Table of net spin moments per atom: crystals that contain cadmium

I used VASP with SCAN to calculate the net spin moments per atom of the 13 crystals that contain cadmium in this table. Before these calculations I had relaxed all crystal structures with PBEsol. Mean atomic mass is taken from the formula and is not an output of the runs.

| crystal | structure | mean atomic mass (u) | net moment per atom (μB) |
|---|---|---|---|
| MnCdTeSe | R3m | 93 | 1.250 |
| MnCdSeS | Cm | 70 | 1.250 |
| MgMn3Cd2Te6 | P4/mmm | 98 | 1.221 |
| CdCo | WC type | 86 | 0.923 |
| Cr2CdSe4 | spinel | 76 | 0.857 |
| V2CdSe4 | spinel | 76 | 0.571 |
| CrCdSi | C2 | 64 | 0.508 |
| Sr2CdOsO6 | Fm-3m | 57 | 0.200 |
| VCdO3 | P4mm | 42 | 0.180 |
| MnCdTe2 | Cm | 106 | 0.000 |
| MnZnCdS3 | Imm2 | 55 | 0.000 |
| MnCdS2 | Cm | 58 | 0.000 |
| LuVCd | Fmm2 | 113 | 0.000 |

Averaged over the 4 crystals that contain selenium, the net spin moment per atom is 0.982 μB. For the rest it is 0.337 μB. The mean atomic mass and the net spin moment per atom do not appear to be related in any clear way here.